Calculated maximum shift of a host atom and defect formation energy across point defects in crystals that contain lithium

The table lists the maximum shift of a host atom and defect formation energy of 13 point defects in crystals that contain lithium, which we calculate with PBEsol in VASP 6.6.1.

```
crystal    crystal structure                                                                        defect  max. shift of a host atom (Å)  defect formation energy (eV)
Li2FeNiO4              I-4m2                             Ni-on-Li antisite (site 2 of 2), cell of 32 atoms                          0.095                           3.4
LiAlO2                  R-3m                                              H interstitial, cell of 29 atoms                          0.134                           3.6
Li2S            antifluorite                                                  Li vacancy, cell of 47 atoms                          0.165                           1.4
Na2LiSbO4              P-6m2   Na-on-Li antisite, −1% biaxial strain in the (0001) plane, cell of 32 atoms                          0.168                           0.8
Li3Au                  Fm-3m                                   Li vacancy (next to 8 Li), cell of 31 atoms                          0.200                           0.0
LiInO2              I4_1/amd  Li-on-In antisite, +1.2% biaxial strain in the (001) plane, cell of 32 atoms                          0.256                           3.1
KLiBi2O6                  R3                                             Li interstitial, cell of 31 atoms                          0.307                          −3.2
LiInTe2                I-42d                                             Li interstitial, cell of 33 atoms                          0.358                          −0.3
LiMnO2                  Fddd                                                  Li vacancy, cell of 31 atoms                          0.359                           2.4
LiSiBO4                  I-4                                              O interstitial, cell of 36 atoms                          0.391                           2.1
LiTaO3                   R3c                                              O interstitial, cell of 41 atoms                          0.758                           1.6
CaLiN                   Pnma                                                  Ca vacancy, cell of 23 atoms                          2.129                           4.4
Li2Mg3Au               P-3m1                                   Mg vacancy (14-fold site), cell of 35 atoms                          2.194                           0.8
```

The table places the Mg vacancy in Li2Mg3Au at the top in maximum shift of a host atom, with 2.194 Å, and the Ni-on-Li antisite in Li2FeNiO4 at the bottom, with 0.095 Å. The defect formation energy does not follow the maximum shift of a host atom in any clear way here. The 8 crystals that contain oxygen have a mean maximum shift of a host atom of 0.308 Å, the others one of 1.009 Å. The defects are neutral, and their energies refer to atoms exchanged with the pure elements.